Crystals of space group P2_1 that contain phosphorus: mean nearest-neighbour distance and density

This table lists 13 crystals of space group P2_1 that contain phosphorus with their mean nearest-neighbour distance and density. All values were calculated with PET-OMat-S in UPET.

```
crystal,mean nearest-neighbour distance (Å),density (g/cm³)
Ba2Al4AsP3,2.59,3.627
Pd2Sb2PBr,2.57,7.238
Pd2Sb2PCl,2.54,6.870
CsBiP2Se6,2.42,4.530
RbBiP2Se6,2.41,4.493
KBiP2Se6,2.39,4.450
NaBiP2Se6,2.36,4.736
GaRu2P,2.35,9.013
Mn2AlP,2.29,5.730
Ni2AsPS2,2.26,5.360
GaFe2P,2.25,7.493
Ga3AsPN,2.14,5.051
SiP2C,1.88,2.915
```

In this table, mean nearest-neighbour distance and density show no clear relation. Of all entries, GaRu2P has the highest density (9.013 g/cm³) and SiP2C the lowest (2.915 g/cm³).